### Table of ionisation energy and band gap for films that contain sulfur

The table below lists the ionisation energy and band gap of 12 films that contain sulfur, calculated with PBEsol in Quantum ESPRESSO. Structural relaxation had been performed separately, with PBE, before the values reported here were computed.

```
crystal,crystal structure,film,ionisation energy (eV),band gap (eV)
Li2S(111),antifluorite,16.5 Å,4.656,3.434
Si3S2O4(100),–,"8 Å, S at the surface",6.629,4.461
ZnHg4S5(11-20),R3m,8.3 Å,5.741,0.875
Cd3TeSeS(100),Imm2,6.6 Å,5.405,1.167
In2CS(11-20),R3m,7.7 Å,4.978,0.536
Pb2SeS(11-20),R-3m,4.3 Å,4.884,1.659
CdZnS2(11-20),P3m1,8.0 Å,6.159,2.022
ScAgS2(11-20),R3m,7.5 Å,5.823,1.747
TiS2(001),Fd-3m,9.8 Å,5.956,0.147
Ge2TeS(010),Cm,12.1 Å,5.022,0.886
Al2CS(11-20),R3m,6.9 Å,4.897,1.074
Cd5Te3S2(110),–,"12 Å, S at the surface",5.448,0.744
```

Comparing the columns for ionisation energy and band gap reveals no consistent trend. The largest band gap in the table belongs to Si3S2O4(100) (4.461 eV), whereas the smallest band gap is found for TiS2(001) (0.147 eV).